For 7 crystals of space group P-43m that contain selenium, we calculated the elastic constant C12, elastic constant C44, shear modulus and lattice parameter a with SevenNet-0, using SevenNet. The results are collected in the table.

| crystal | C12 (GPa) | C44 (GPa) | shear modulus (GPa) | a (Å) |
|---|---|---|---|---|
| Hg4Se3S | 39.29 | 9.94 | 8.00 | 6.21 |
| Mg4Se3S | 41.15 | 25.57 | 17.87 | 5.93 |
| BaNa3LuSe4 | 15.53 | 7.89 | 9.46 | 6.78 |
| ZnCd3Se4 | 40.78 | 18.81 | 13.49 | 6.09 |
| Na3LuCdSe4 | 25.47 | 11.76 | 10.49 | 6.43 |
| Zn3CdSe4 | 46.84 | 26.61 | 18.49 | 5.86 |
| Zn4Se3S | 51.61 | 33.45 | 23.74 | 5.67 |

The order by elastic constant C12 is the exact reverse of the order by lattice parameter a for every crystal in the table. Averaged over the 3 crystals that contain zinc, the lattice parameter a comes to 5.87 Å. The other crystals average 6.34 Å.